Computed density and volume per atom for a set of crystals that contain arsenic

The table lists 8 crystals that contain arsenic with their density and volume per atom, calculated with PBE in VASP. Values of mean atomic mass follow directly from the chemical formula.

\begin{tabular}{lrrrr}
\hline
crystal & structure & mean atomic mass (u) & density (g/cm³) & volume per atom (Å³) \\
\hline
HfGa2As2 & P4/mmm & 93.56 & 7.7 & 20.1 \\
Ga3InAs4 & P-4m2 & 77.96 & 5.1 & 25.3 \\
As2Se & P6\_3/mmc & 76.27 & 5.8 & 21.8 \\
As3Se & P-6m2 & 75.93 & 6.4 & 19.7 \\
Sc2As3Se3 & P-62m & 68.95 & 5.0 & 22.8 \\
AlB2As3 & I4/mmm & 45.56 & 5.0 & 15.2 \\
AsO & P4/mmm & 45.46 & 4.9 & 15.3 \\
B5As2 & R-3m & 29.13 & 3.8 & 12.8 \\
\hline
\end{tabular}

Crystals with a higher density mostly have a higher mean atomic mass as well. As3Se and Ga3InAs4 run against this. As3Se has the higher density (6.4 g/cm³ against 5.1 g/cm³), but its mean atomic mass, 75.93 u, is lower than the 77.96 u of Ga3InAs4. The lower density of Ga3InAs4 compared with As3Se, despite its heavier atoms, follows from the volume per atom, which is 25.3 Å³ for Ga3InAs4 against 19.7 Å³ for As3Se. Density being mean atomic mass divided by volume per atom, this explains it. HfGa2As2 has the highest density (7.7 g/cm³) and B5As2 the lowest density (3.8 g/cm³).